For 16 films with (010) faces, the minimum direct gap, electron affinity and ionisation energy listed here were obtained from calculations with LDA, carried out in CP2K. Before these calculations, the structures were relaxed with a different method, PBEsol.

| crystal | crystal structure | film | minimum direct gap (eV) | electron affinity (eV) | ionisation energy (eV) |
|---|---|---|---|---|---|
| Ga4InAs2P3(010) | Cm | 4.0 Å | 1.8 | 3.860 | 5.5 |
| GaAlAs2(010) | Cm | 10.1 Å | 1.2 | 4.449 | 5.2 |
| CsRbSiI5Br(010) | Imm2 | 11.9 Å | 0.2 | 5.552 | 5.7 |
| La2ScInO6(010) | P2_1/c | 11.3 Å | 2.7 | 3.152 | 5.8 |
| ZnGeN2(010) | P2_1/c | 15.9 Å | 1.6 | 4.553 | 6.2 |
| GaHO2(010) | Pnma | 6.0 Å | 2.9 | 4.887 | 7.8 |
| CaZrS3(010) | Pnma | 7.4 Å | 1.3 | 4.395 | 5.7 |
| AlIn2Sb2P(010) | Cm | 6.6 Å | 0.6 | 4.858 | 5.1 |
| Al2GaBSb2As2(010) | Cm | 10.0 Å | 0.8 | 4.498 | 5.2 |
| Al3InBi3As(010) | Cm | 8.9 Å | 1.0 | 4.090 | 4.8 |
| B4PN3(010) | Cm | 4.1 Å | 1.6 | 4.859 | 6.4 |
| Al2B3P5(010) | Cm | 3.4 Å | 1.6 | 4.359 | 5.8 |
| Si2Ge3Sn(010) | Imm2 | 6.1 Å, H-capped | 1.1 | 3.183 | 4.1 |
| ZrTiO4(010) | Pc | 14.9 Å | 2.9 | 4.613 | 7.5 |
| Ga3AlN4(010) | Cm | 4.7 Å | 1.4 | 4.414 | 5.8 |
| AlHO2(010) | Pnma | 7.1 Å | 3.9 | 2.914 | 6.8 |

At the upper end of the range in minimum direct gap stands AlHO2(010), with 3.9 eV. At the lower end stands CsRbSiI5Br(010), with 0.2 eV. Crystals with a larger minimum direct gap tend, on the whole, to have a higher ionisation energy as well. Compare Ga4InAs2P3(010) and Ga3AlN4(010): the minimum direct gap is larger for Ga4InAs2P3(010) (1.8 eV against 1.4 eV), whereas the ionisation energy of Ga4InAs2P3(010) is lower (5.5 eV against 5.8 eV). This does not follow the tendency.